Computed values of density, maximum atomic spin moment and degree of spin polarisation near the Fermi level for crystals of space group R-3c that contain oxygen

The following table contains the density, maximum atomic spin moment and degree of spin polarisation near the Fermi level of 7 crystals of space group R-3c that contain oxygen. All values are calculated, using PBE in VASP.

```json
[
  {"crystal": "ScTiO3", "density (g/cm³)": 4.21, "max. spin moment of an atom (μB)": 0.75, "degree of spin polarisation (%)": 87.85},
  {"crystal": "MnBO3", "density (g/cm³)": 4.10, "max. spin moment of an atom (μB)": 3.77, "degree of spin polarisation (%)": 100.00},
  {"crystal": "TlFeO3", "density (g/cm³)": 9.02, "max. spin moment of an atom (μB)": 2.79, "degree of spin polarisation (%)": 49.07},
  {"crystal": "PrTiO3", "density (g/cm³)": 6.44, "max. spin moment of an atom (μB)": 2.18, "degree of spin polarisation (%)": 72.84},
  {"crystal": "YTiO3", "density (g/cm³)": 5.21, "max. spin moment of an atom (μB)": 0.80, "degree of spin polarisation (%)": 87.31},
  {"crystal": "FeCO3", "density (g/cm³)": 3.89, "max. spin moment of an atom (μB)": 3.57, "degree of spin polarisation (%)": 100.00},
  {"crystal": "VBO3", "density (g/cm³)": 4.00, "max. spin moment of an atom (μB)": 1.92, "degree of spin polarisation (%)": 100.00}
]
```

Crystals with a higher degree of spin polarisation near the Fermi level tend to have a lower density.

With PBE, the calculated volumes are usually somewhat larger than measured, and the densities therefore somewhat smaller.